### Calculated bulk modulus, minimum optical phonon frequency and Young's modulus for crystals of space group Pmn2_1

The table lists the bulk modulus, minimum optical phonon frequency and Young's modulus of 7 crystals of space group Pmn2_1, calculated with PET-OMat-S in UPET.

| crystal | bulk modulus (GPa) | min. optical phonon at Γ (cm⁻¹) | Young's modulus (GPa) |
|---|---|---|---|
| CuAgAs2Se2 | 51 | 15.93 | 39 |
| MgAg2SiS4 | 55 | 36.37 | 49 |
| CuAg2Sn | 81 | 54.20 | 52 |
| InCoAgSb | 66 | 41.30 | 65 |
| ZrTiGe2 | 123 | 100.88 | 160 |
| Co2ReMoP2 | 252 | 118.83 | 315 |
| TiFeB2 | 217 | 230.10 | 399 |

The Young's modulus ranges from 39 GPa for CuAgAs2Se2 to 399 GPa for TiFeB2. In most pairs of crystals, the one with the higher Young's modulus also has the higher minimum optical phonon frequency. InCoAgSb and CuAg2Sn go against this tendency: InCoAgSb has the higher Young's modulus (65 GPa against 52 GPa), yet its minimum optical phonon frequency is lower (41.30 cm⁻¹ against 54.20 cm⁻¹). We split the table: the 4 crystals that contain silver average 51 GPa in Young's modulus, the others 291 GPa.